**Calculated formation energy and shear modulus for crystals that contain molybdenum**

This table contains calculated values of formation energy and shear modulus for 9 crystals that contain molybdenum. The calculations used SevenNet-l3i5 and were carried out in SevenNet.

```
crystal,structure,formation energy (eV/atom),shear modulus (GPa)
TiMoN2,Pmm2,-1.01,105
Ti2Co2MoSi3,Cmcm,-0.77,74
Co2Mo3Si3,Cmcm,-0.46,62
Nb3AlPtMo3,R3,-0.31,71
Ti6NbCo16Mo,I-42m,-0.30,69
Al8NiCuMo2,P4/mmm,-0.24,45
Ta2Co9Mo,R3m,-0.21,68
ZrNb2Co7Mo3,R3m,-0.18,67
Nb3Mo,Fm-3m,-0.07,13
```

In general, where the formation energy is higher, the shear modulus is lower. The tendency does not hold for Ti6NbCo16Mo compared with Co2Mo3Si3. Although the formation energy of Ti6NbCo16Mo is higher (−0.30 eV/atom against −0.46 eV/atom), its shear modulus, 69 GPa, is higher than the 62 GPa of Co2Mo3Si3.